The maximum gap near the Fermi level and maximum shift of a host atom given below for 6 hydrogen interstitials were obtained from PBE calculations performed with CP2K.

```
crystal  crystal structure                                                                   defect  max. gap near the Fermi level (eV)  max. shift of a host atom (Å)
SiGe           zinc blende                                         H interstitial, cell of 33 atoms                                 0.6                           0.53
WO3              ReO3 type                                         H interstitial, cell of 33 atoms                                 0.2                           0.00
LiBr                I4/mmm  H interstitial, +2% biaxial strain in the (001) plane, cell of 33 atoms                                 1.8                           0.15
LaTaO4              Cmc2_1                                         H interstitial, cell of 25 atoms                                 3.4                           0.65
SiSn3O8               Cmmm                                         H interstitial, cell of 25 atoms                                 1.0                           0.34
SiGeO4                 I-4  H interstitial, −2% biaxial strain in the (001) plane, cell of 31 atoms                                 3.0                           0.57
```

The H interstitial in LaTaO4 shows the largest maximum gap near the Fermi level of all entries, 3.4 eV. At the other end of the range lies the H interstitial in WO3, with 0.2 eV. The maximum shift of a host atom and the maximum gap near the Fermi level are positively correlated in this set, in that a larger maximum shift of a host atom usually goes together with a larger maximum gap near the Fermi level. The H interstitial in SiGe and the H interstitial in LiBr depart from this trend: the H interstitial in SiGe has the larger maximum shift of a host atom (0.53 Å against 0.15 Å), yet its maximum gap near the Fermi level is smaller (0.6 eV against 1.8 eV).